## Calculated elastic constant C13, elastic constant C33 and minimum optical phonon frequency of crystals of space group P3m1

For 10 crystals of space group P3m1, the elastic constant C13, elastic constant C33 and minimum optical phonon frequency were calculated with PET-MAD-S 1.6 in UPET 0.3.1, and the results are collected in the table.

| crystal | C13 (GPa) | C33 (GPa) | min. optical phonon at Γ (cm⁻¹) |
|---|---|---|---|
| ScAlGaN3 | 86.64 | 534.1 | 139.93 |
| TaNbC | 156.21 | 416.3 | 127.27 |
| Ti2VCN2 | 177.38 | 407.3 | 157.19 |
| HfSi2C3 | 88.39 | 396.0 | 34.11 |
| Nb2Mo2As3C | 137.84 | 383.8 | 97.43 |
| Ga3As2N | 45.34 | 188.3 | 58.44 |
| HfSi2Ge2C | 66.23 | 174.6 | 56.20 |
| AlGa3In2P6 | 33.53 | 165.6 | 40.18 |
| Si4Ge7Sn | 29.37 | 156.7 | 39.50 |
| HfHgSbN | 47.45 | 96.2 | 32.89 |

- The highest minimum optical phonon frequency in the table belongs to Ti2VCN2 (157.19 cm⁻¹), the lowest to HfHgSbN (32.89 cm⁻¹).
- Crystals with a higher elastic constant C33 tend to have a higher minimum optical phonon frequency as well.
- The trend does not hold everywhere. Compared with HfSi2Ge2C, HfSi2C3 has a higher elastic constant C33 (396.0 GPa against 174.6 GPa), but its minimum optical phonon frequency is lower (34.11 cm⁻¹ against 56.20 cm⁻¹).
- On average, the minimum optical phonon frequency is 41.07 cm⁻¹ for the 3 crystals that contain hafnium and 94.28 cm⁻¹ for the rest.